**Crystals with the wurtzite structure: maximum zone-centre phonon frequency without LO shift, lattice parameter c, minimum optical phonon frequency and minimum direct gap**

For 6 crystals with the wurtzite structure, maximum zone-centre phonon frequency without LO shift, lattice parameter c, minimum optical phonon frequency and minimum direct gap were calculated with PBE+D3(BJ) in CP2K 2026.2 and are tabulated below.

<table>
<tr><th>crystal</th><th>max. phonon at Γ, no LO shift (cm⁻¹)</th><th>c (Å)</th><th>min. optical phonon at Γ (cm⁻¹)</th><th>minimum direct gap (eV)</th></tr>
<tr><td>SiC</td><td>843</td><td>5.03</td><td>262.07</td><td>4.03</td></tr>
<tr><td>ZnS</td><td>339</td><td>6.25</td><td>62.93</td><td>2.18</td></tr>
<tr><td>ZnSe</td><td>222</td><td>6.59</td><td>44.22</td><td>1.28</td></tr>
<tr><td>GaAs</td><td>259</td><td>6.62</td><td>-41.22</td><td>0.31</td></tr>
<tr><td>ZnTe</td><td>188</td><td>7.10</td><td>39.87</td><td>1.23</td></tr>
<tr><td>CdSe</td><td>185</td><td>7.11</td><td>26.03</td><td>0.59</td></tr>
</table>

Extremes of lattice parameter c: CdSe at 7.11 Å and SiC at 5.03 Å. Crystals with a higher maximum zone-centre phonon frequency without LO shift mostly have a smaller lattice parameter c. The trend does not hold for GaAs and ZnSe: with a higher maximum zone-centre phonon frequency without LO shift (259 cm⁻¹ against 222 cm⁻¹), GaAs has a larger lattice parameter c (6.62 Å against 6.59 Å). The lattice parameter c grows monotonically down the group (ZnS 6.25 Å, ZnSe 6.59 Å, ZnTe 7.10 Å). Negative entries in the phonon table denote imaginary frequencies and indicate that the structure is unstable in this form.